## Maximum atomic spin moment and density of states near the Fermi level in a set of films that contain manganese

Listed here are 10 films that contain manganese together with their maximum atomic spin moment and density of states near the Fermi level, each value having been calculated at the PBEsol level in FLEUR. The atomic positions and cell shapes had been optimized beforehand with PBE.

```
crystal,crystal structure,film,max. spin moment of an atom (μB),DOS within 0.2 eV of the Fermi level (states/eV per atom)
Mn2GaHg(101),–,"9 Å, Hg at the surface",3.37,0.8
Nb3Mn2(110),–,"12 Å, Mn at the surface",3.48,1.2
MnFeNi2(100),I-4m2,7.1 Å,3.78,1.0
TiMnSb2(11-20),P-3m1,8.0 Å,3.73,0.7
Mn2GaSn(101),–,"9 Å, Sn at the surface",2.69,0.7
MnNi(110),CsCl type,4.1 Å,3.60,0.6
Mn2Fe3(001),–,"7 Å, Mn at the surface",3.45,1.1
MnCu(11-20),R-3m,9.0 Å,3.91,0.9
Mn2AlGa(101),–,"9 Å, Al at the surface",2.97,0.8
MnBi(10-10),NiAs type,14.9 Å,3.69,0.5
```

The maximum atomic spin moment and the density of states near the Fermi level show no evident connection across these crystals. Those 3 crystals in the table that contain gallium average 3.01 μB in maximum atomic spin moment, while the others average 3.66 μB. Among the crystals in the table, MnCu(11-20) has the largest maximum atomic spin moment, at 3.91 μB, while Mn2GaSn(101) has the smallest, at 2.69 μB.